Table of crystals of three elements with their minimum direct gaps

The following table collects calculated minimum direct gaps for 8 crystals of three elements. We obtain them with RPBE in GPAW. Before these calculations, the crystal structures were relaxed with PBEsol. We take the mean atomic mass from the chemical formula. No calculation is needed for it.

```
crystal         structure  mean atomic mass (u)  minimum direct gap (eV)
LaTaO4              P-4m2                 63.98                    2.623
ZrHf3O8             P-42m                 62.89                    4.569
Si5GeN8               I-4                 23.22                    3.928
ZrSi4C5              P3m1                 26.36                    0.646
SnPbO3   cubic perovskite                 74.78                    2.682
Si3SnO8              P2/m                 27.58                    3.129
GaIn3P4             P-43m                 67.26                    0.995
HfWO5                I4mm                 63.19                    1.605
```

Of all entries, ZrHf3O8 has the largest minimum direct gap, at 4.569 eV, and ZrSi4C5 the smallest minimum direct gap, at 0.646 eV. Across the table, the minimum direct gap and the mean atomic mass vary without any evident connection.